## Maximum gap near the Fermi level and maximum atomic spin moment for a set of point defects in crystals that contain carbon

Values of maximum gap near the Fermi level and maximum atomic spin moment for 9 point defects in crystals that contain carbon are given below. They were calculated with GPAW 26.7.0 at the r2SCAN level.

```
crystal,crystal structure,defect,max. gap near the Fermi level (eV),max. spin moment of an atom (μB)
Na2PdC2,P-3m1,"Rh-doped, cell of 30 atoms",0.32,0.67
Si5C3,P-43m,"C interstitial, cell of 33 atoms",0.48,0.24
C,diamond,"H interstitial, cell of 55 atoms",0.75,0.21
GeCS4,I-4,"Sb-doped, cell of 30 atoms",0.96,0.13
Sr2SiCN4,C2/m,"Sb-doped, cell of 32 atoms",1.09,0.12
HfSiC2,R3m,"Ta-doped, cell of 28 atoms",1.43,0.10
CdCO3,R-3c,12.5% B,3.12,0.16
CaH2CClO3,C2/m,"La-doped, cell of 32 atoms",3.32,0.10
Na2MgC2O6,R-3,"Mg vacancy, cell of 43 atoms",5.28,0.10
```

Crystals with a larger maximum atomic spin moment mostly have a smaller maximum gap near the Fermi level. An exception: CdCO3 with 12.5% B has a larger maximum atomic spin moment than Sb-doped Sr2SiCN4 (0.16 μB against 0.12 μB), yet its maximum gap near the Fermi level of 3.12 eV is larger than the 1.09 eV of Sb-doped Sr2SiCN4.